Computed mean nearest-neighbour distance and effective hole mass across crystals of space group I4mm

The table lists the mean nearest-neighbour distance and effective hole mass of 16 crystals of space group I4mm, calculated with PBEsol in the unnamed code. The mean atomic mass is fixed by the formula and does not depend on the calculations.

| crystal | mean nearest-neighbour distance (Å) | hole mass (mₑ) | mean atomic mass (u) |
|---|---|---|---|
| ZrTiGe2O6 | 1.94 | 0.64 | 38.03 |
| BaTi2PbO6 | 2.04 | 0.85 | 53.63 |
| HfTiPb2O6 | 2.05 | 0.50 | 73.68 |
| ZrHfTi2Pb4O12 | 2.06 | 0.51 | 69.31 |
| KNa2LiO2 | 2.12 | 2.43 | 20.67 |
| Na2TlAgO2 | 2.15 | 0.58 | 65.04 |
| Cs2PtClF5 | 2.27 | 3.51 | 65.70 |
| Y4Cu4SeS3O4 | 2.29 | 0.68 | 53.06 |
| Y4Cu4Se3SO4 | 2.31 | 0.57 | 58.92 |
| Y2BiSb3Br2O8 | 2.32 | 0.82 | 64.99 |
| Y2Bi3SbBr2O8 | 2.35 | 1.00 | 75.89 |
| BaCa3Sb2O | 2.75 | 0.21 | 73.87 |
| Sr2Ca2BiSbO | 2.76 | 0.22 | 86.02 |
| BaSrCa2Sb2O | 2.78 | 0.19 | 80.66 |
| BaSr2CaSb2O | 2.79 | 0.24 | 87.45 |
| BaSr3Sb2O | 2.88 | 0.22 | 94.24 |

The largest effective hole mass belongs to Cs2PtClF5 and the smallest effective hole mass to BaSrCa2Sb2O. As a tendency, a larger effective hole mass goes with a lower mean atomic mass. Compare Cs2PtClF5 with ZrTiGe2O6: the effective hole mass is 3.51 mₑ against 0.64 mₑ, so larger for Cs2PtClF5, while the mean atomic mass of Cs2PtClF5 is higher, 65.70 u against 38.03 u. Y2Bi3SbBr2O8 and Y4Cu4Se3SO4 also run against the tendency. The effective hole mass of Y2Bi3SbBr2O8 is larger (1.00 mₑ versus 0.57 mₑ), but its mean atomic mass is higher than that of Y4Cu4Se3SO4 (75.89 u versus 58.92 u). Averaged over the 4 crystals that contain calcium, the effective hole mass is 0.21 mₑ. The remaining crystals average 1.03 mₑ.